The table lists the band gap, elastic constant C13 and effective electron mass of 9 crystals of two elements. All values were calculated with LDA in CP2K.

| crystal | structure | band gap (eV) | C13 (GPa) | electron mass (mₑ) |
|---|---|---|---|---|
| AlP | wurtzite | 1.85 | 44 | 0.308 |
| SiC | wurtzite | 2.19 | 52 | 0.336 |
| MgO | wurtzite | 3.23 | 98 | 0.327 |
| GaP | wurtzite | 1.26 | 38 | 0.174 |
| BN | R3m | 4.02 | 0 | 0.496 |
| Sn3N4 | P6_3/m | 0.63 | 72 | 0.137 |
| B2Te5 | I4/m | 0.61 | 14 | 0.326 |
| GaSe | P-6m2 | 0.73 | 12 | 0.097 |
| SiGe | P-6m2 | 0.33 | 29 | 0.384 |

Sorting these crystals by effective electron mass gives no clear pattern in the elastic constant C13. MgO and B2Te5 have nearly the same effective electron mass, 0.327 mₑ and 0.326 mₑ. Their elastic constant C13 differs clearly, with 98 GPa against 14 GPa. No crystal in the table has an elastic constant C13 above that of MgO, which is 98 GPa. None has an elastic constant C13 below that of BN, which is 0 GPa.